## Minimum direct gap, volume per atom and density of crystals that contain bismuth

We worked through 12 crystals that contain bismuth in the unnamed code, computing the minimum direct gap, volume per atom and density of each with r2SCAN+D3(BJ), and the results went into the table below.

```
crystal        structure  minimum direct gap (eV)  volume per atom (Å³)  density (g/cm³)
Li9Bi2Sb            Immm                    0.984                17.633              4.7
Li4TaNb2BiO12         R3                    2.634                10.617              6.2
Sc2Bi2Te3Se3          Cm                    0.706                30.073              6.2
LaAl2BiO6          P-3m1                    3.018                13.081              6.3
NbIr2BiS8         Pmn2_1                    0.401                20.573              6.3
BiSBr               Pnma                    2.373                27.491              6.5
BiSbTe2S             R3m                    0.354                30.570              6.7
BiAsTe3             C2/m                    0.349                32.009              6.9
Bi5SbTe9              Cm                    0.640                34.657              7.4
Bi2Te2Se            R-3m                    0.546                32.942              7.6
Bi2S2O            P4/nmm                    1.100                21.652              7.6
AlBiO3              R-3c                    3.140                10.640              8.9
```

- As a tendency rather than a strict rule, the crystals with the larger minimum direct gaps had the smaller volumes per atom.
- Sc2Bi2Te3Se3 and NbIr2BiS8 were among the cases that broke the trend. With 0.706 eV, Sc2Bi2Te3Se3 had a minimum direct gap that was larger than the 0.401 eV of NbIr2BiS8, and still its volume per atom of 30.073 Å³ was larger than the 20.573 Å³ of NbIr2BiS8.
- We saw the same thing again with Bi5SbTe9 and BiSbTe2S. Of the two, Bi5SbTe9 had the larger minimum direct gap (0.640 eV versus 0.354 eV), and still it had the larger volume per atom, 34.657 Å³ versus 30.570 Å³.
- AlBiO3 stood out with the largest minimum direct gap of the set, 3.140 eV, and BiAsTe3 with the smallest minimum direct gap, 0.349 eV.
- We grouped together the 4 crystals that contain oxygen. Their minimum direct gap averaged 2.473 eV, while the other crystals averaged 0.794 eV.

We should keep in mind that calculations of this kind do not settle whether all of these crystals can be made. Some are known only on paper.